### Defect formation energy and maximum shift of a host atom across iodine vacancies

Calculations with MACE-MPA-0 in MACE 0.3.16 gave the defect formation energy and maximum shift of a host atom listed here. The table holds 8 iodine vacancies.

| crystal | crystal structure | defect | defect formation energy (eV) | max. shift of a host atom (Å) |
|---|---|---|---|---|
| Ag3IBr2 | P-3m1 | I vacancy, cell of 23 atoms | 1.4 | 0.55 |
| BaI2 | P-62m | I vacancy (4-fold site), cell of 26 atoms | -0.6 | 0.54 |
| CdHgPI | Pmm2 | I vacancy, cell of 31 atoms | 1.8 | 0.37 |
| CdHgAsI | R3m | I vacancy, cell of 27 atoms | 1.8 | 0.36 |
| Li2ICl | R-3m | I vacancy, cell of 27 atoms | 2.1 | 0.30 |
| RbI | rock salt | I vacancy, cell of 31 atoms | 3.0 | 0.12 |
| Ba2SbI | P3m1 | I vacancy, cell of 35 atoms | 3.3 | 0.10 |
| RbKIBr | P4/mmm | I vacancy, cell of 31 atoms | 3.1 | 0.07 |

The I vacancy in Ba2SbI has the highest defect formation energy, at 3.3 eV. The I vacancy in BaI2 has the lowest, at -0.6 eV. Compare defect formation energy and maximum shift of a host atom. In most cases, the crystal with the higher defect formation energy has the smaller maximum shift of a host atom. Compare the I vacancy in Ag3IBr2 with the I vacancy in BaI2. The I vacancy in Ag3IBr2 has the higher defect formation energy: 1.4 eV against -0.6 eV. Its maximum shift of a host atom is larger, though: 0.55 Å against 0.54 Å. We treat neutral defects only. Atoms are exchanged with the pure elements.